### A table of computed mean nearest-neighbour distance and surface energy for films that contain oxygen

This table gives computed mean nearest-neighbour distance and surface energy for 15 films that contain oxygen. The calculations used SevenNet-l3i5+D3(BJ) as implemented in SevenNet.

```
crystal          crystal structure    film  mean nearest-neighbour distance (Å)  surface energy (J/m²)
HfO2(100)                 P4_2/nmc   5.3 Å                                 2.08                    2.0
Y2O3(0001)                    R-3c  14.9 Å                                 2.20                    1.6
InGaZnO4(11-20)                R3m   5.0 Å                                 1.95                    1.3
Ga2O3(0001)                   R-3c   4.5 Å                                 1.83                    1.3
ScInCdO4(11-20)                R3m   5.1 Å                                 2.06                    1.2
GeO2(110)                   rutile  15.9 Å                                 1.87                    1.2
MgZn2O3(010)                  Imm2  19.6 Å                                 1.96                    1.2
Cu2O(111)                    Pn-3m   7.4 Å                                 1.84                    1.2
Ba2LaNbO6(010)                C2/m  12.3 Å                                 2.18                    1.2
InCuO2(11-20)             P6_3/mmc   8.3 Å                                 1.91                    1.0
YClO(100)                   P4/nmm   9.8 Å                                 2.44                    0.9
KSbO3(10-11)                   R-3  18.2 Å                                 2.11                    0.9
Ba2HfO4(001)                I4/mmm  20.4 Å                                 2.27                    0.7
TiO2(101)                 I4_1/amd   3.5 Å                                 1.84                    0.6
Li2CO3(001)                   C2/c   5.8 Å                                 1.49                    0.4
```

Knowing the mean nearest-neighbour distance of a crystal here does not indicate its surface energy in any clear way. A similar mean nearest-neighbour distance does not imply a similar surface energy here. Ga2O3(0001) and TiO2(101) have mean nearest-neighbour distances of 1.83 Å and 1.84 Å but surface energies of 1.3 J/m² and 0.6 J/m². Among these crystals, the surface energy is highest for HfO2(100) (2.0 J/m²). It is lowest for Li2CO3(001) (0.4 J/m²).